**Table of minimum direct gap, lattice parameter a and density for crystals of space group P-4m2 that contain phosphorus**

The values of minimum direct gap, lattice parameter a and density shown here for 16 crystals of space group P-4m2 that contain phosphorus come from PBEsol calculations carried out in the unnamed code. The mean atomic mass depends only on the formula, so it is not an outcome of the calculations.

| crystal | mean atomic mass (u) | minimum direct gap (eV) | a (Å) | density (g/cm³) |
|---|---|---|---|---|
| GaIn3As2P2 | 78.2 | 0.17 | 4.15 | 5.1 |
| Ga3CuP2Te2 | 73.7 | 0.28 | 4.02 | 5.3 |
| ZnSnP2 | 61.5 | 0.54 | 3.99 | 4.6 |
| Al2SbP | 51.7 | 0.55 | 4.10 | 3.5 |
| AlBP2 | 24.9 | 0.59 | 3.47 | 2.6 |
| GaBP2 | 35.6 | 0.62 | 3.47 | 3.8 |
| GaInP2 | 61.6 | 0.90 | 3.99 | 4.5 |
| Ga2AsP | 61.3 | 1.04 | 3.92 | 4.8 |
| Al2Ga2As3P | 56.1 | 1.12 | 3.97 | 4.2 |
| Al2AsP | 40.0 | 1.32 | 3.94 | 3.1 |
| AlGa7P8 | 47.7 | 1.43 | 3.85 | 3.9 |
| ZrTiCo2P2 | 53.2 | 1.52 | 3.90 | 6.3 |
| Al3GaIn2P6 | 47.2 | 1.54 | 3.96 | 3.6 |
| GaAlP2 | 39.7 | 1.54 | 3.86 | 3.2 |
| Al2GaInP4 | 45.3 | 1.55 | 3.93 | 3.5 |
| AlInP2 | 50.9 | 1.66 | 4.01 | 3.7 |

A higher mean atomic mass tends to go with a larger lattice parameter a, although not in every case. One exception is Ga2AsP against AlInP2: Ga2AsP has the higher mean atomic mass (61.3 u against 50.9 u), yet its lattice parameter a is smaller, at 3.92 Å compared with 4.01 Å. The same happens with ZrTiCo2P2 and Al3GaIn2P6: ZrTiCo2P2 has the higher mean atomic mass (53.2 u vs 47.2 u), while its lattice parameter a (3.90 Å) is smaller than that of Al3GaIn2P6 (3.96 Å).